A table of band gaps for crystals of space group R3m

We calculated the band gaps of 9 crystals of space group R3m with vdW-DF-cx in Quantum ESPRESSO and list the results below. The calculations rest on structures relaxed earlier with PBE. The mean atomic mass is independent of the calculations, being determined by the formula.

| crystal | band gap (eV) | mean atomic mass (u) |
|---|---|---|
| KBrO3 | 3.89 | 33.4 |
| AlGa3P4 | 1.46 | 45.0 |
| AlInB2N4 | 0.77 | 27.4 |
| SiC4 | 0.72 | 15.2 |
| Zn7Te5Se2 | 0.44 | 89.5 |
| Al2In3Bi2As3 | 0.00 | 104.1 |
| Ga3In4As6P | 0.00 | 82.1 |
| AlInB2As4 | 0.00 | 57.9 |
| Al2In3Sb2As3 | 0.00 | 86.7 |

The mean atomic mass broadly decreases as the band gap increases across the table. Zn7Te5Se2 is an exception: its band gap is larger than that of AlInB2As4 (0.44 eV against 0.00 eV), yet its mean atomic mass is higher (89.5 u against 57.9 u). A mean band gap of 0.15 eV is found for the 5 crystals that contain indium, compared with 1.63 eV for all others.